For 11 crystals of the 2H-MoS2 type, the lattice parameter a and band gap were calculated with PBEsol in the unnamed plane-wave code and collected in the table below. No calculation was needed for the mean atomic mass, which followed from the formula.

```
crystal  a (Å)  band gap (eV)  mean atomic mass (u)
MoS2     3.109            0.5                    53
WS2      3.115            0.7                    83
SiS2     3.179            0.0                    31
MoSe2    3.228            0.5                    85
WSe2     3.231            0.7                   114
GeS2     3.382            0.0                    46
MoTe2    3.434            0.3                   117
SiSe2    3.440            0.0                    62
PtSe2    3.505            0.0                   118
SnSe2    3.770            0.0                    92
HgI2     4.071            0.0                   151
```

In most pairs of crystals, the one with the larger band gap had the smaller lattice parameter a. Not every pair followed it. MoTe2 had a larger band gap than SiS2 (0.3 eV against 0.0 eV), but a lattice parameter a of 3.434 Å, which was larger than the 3.179 Å of SiS2.